## Crystals that contain tantalum and their transverse speed of sound and Poisson's ratio

Here we collect 11 crystals that contain tantalum. For each one the table gives the transverse speed of sound and Poisson's ratio, calculated with PBEsol using the unnamed plane-wave code.

```
crystal    structure  transverse speed of sound (km/s)  Poisson's ratio
YTaO4         Pmn2_1                              2.07            0.417
TaAg4           I4/m                              1.81            0.378
Ta2Co         I4/mcm                              2.34            0.342
Ta2Ni         I4/mcm                              2.43            0.328
TaMoO4          Cmmm                              3.69            0.315
Ta6C2N          P312                              3.14            0.278
TaRh3     Cu3Au type                              3.44            0.258
SrTaNO2         C2/m                              3.73            0.249
Ta3MoC4         Pmmm                              4.05            0.240
HfTaMoC3        Imm2                              4.08            0.232
TaNbAl6       P4/nmm                              4.36            0.182
```

Among these crystals, YTaO4 has the highest Poisson's ratio (0.417) and TaNbAl6 the lowest (0.182). On the whole, a higher Poisson's ratio goes with a lower transverse speed of sound in this table. Expect some exceptions. An example that breaks the pattern: YTaO4 (Poisson's ratio 0.417, transverse speed of sound 2.07 km/s) and TaAg4 (Poisson's ratio 0.378, transverse speed of sound 1.81 km/s). Although the Poisson's ratio of YTaO4 is higher, its transverse speed of sound is higher.